# Films that contain zinc: calculated surface energy, ionisation energy, electron affinity and band gap

For 14 films that contain zinc, the surface energy, ionisation energy, electron affinity and band gap were calculated with r2SCAN+D3(BJ). The program used was the unnamed code. The table below shows the results.

| crystal | crystal structure | film | surface energy (J/m²) | ionisation energy (eV) | electron affinity (eV) | band gap (eV) |
|---|---|---|---|---|---|---|
| ZnO(110) | P4_2/mnm | 5.9 Å | 1.247 | 6.577 | 4.6 | 1.9 |
| InGaZnO4(11-20) | R3m | 6.6 Å | 1.396 | 6.514 | 4.4 | 2.1 |
| ZnCN2(110) | I-42d | 15.5 Å | 0.525 | 6.279 | 2.9 | 3.4 |
| Zn2SeS(11-20) | P3m1 | 7.8 Å | 0.552 | 6.270 | 3.3 | 3.0 |
| ZnAlInO4(11-20) | R3m | 8.2 Å | 1.501 | 6.233 | 4.0 | 2.3 |
| ZnCd2Se2S(100) | I-4m2 | 8.4 Å | 0.525 | 5.964 | 4.0 | 1.9 |
| Zn2BeTeSe2(11-20) | P3m1 | 8.0 Å | 0.560 | 5.849 | 3.2 | 2.6 |
| Zn2SiO4(010) | Pbam | 9.4 Å | 1.399 | 5.768 | 3.1 | 2.6 |
| Zn2GeSnAs4(100) | I-4 | 14.4 Å | 1.049 | 5.189 | 4.6 | 0.6 |
| ZnP2(100) | Pna2_1 | 9.2 Å | 0.793 | 5.135 | 3.6 | 1.5 |
| MgZnO2(010) | C2/m | 6.0 Å | 2.284 | 5.045 | 3.5 | 1.5 |
| ZnSiN2(11-20) | P3m1 | 13.8 Å | 1.374 | 4.992 | 3.7 | 1.3 |
| LiZnP(110) | half-Heusler | 10.2 Å | 0.916 | 4.195 | 2.8 | 1.4 |
| MgZn2N2(10-11) | P-3m1 | 12.8 Å | 1.432 | 3.875 | 3.2 | 0.7 |

Of all crystals in the table, ZnCN2(110) has the largest band gap and Zn2GeSnAs4(100) the smallest. The ionisation energy and the band gap tend to rise together: a higher ionisation energy usually goes with a larger band gap. Compare ZnO(110) and Zn2BeTeSe2(11-20). ZnO(110) has the higher ionisation energy, 6.577 eV against 5.849 eV. Its band gap, however, is smaller: 1.9 eV against 2.6 eV.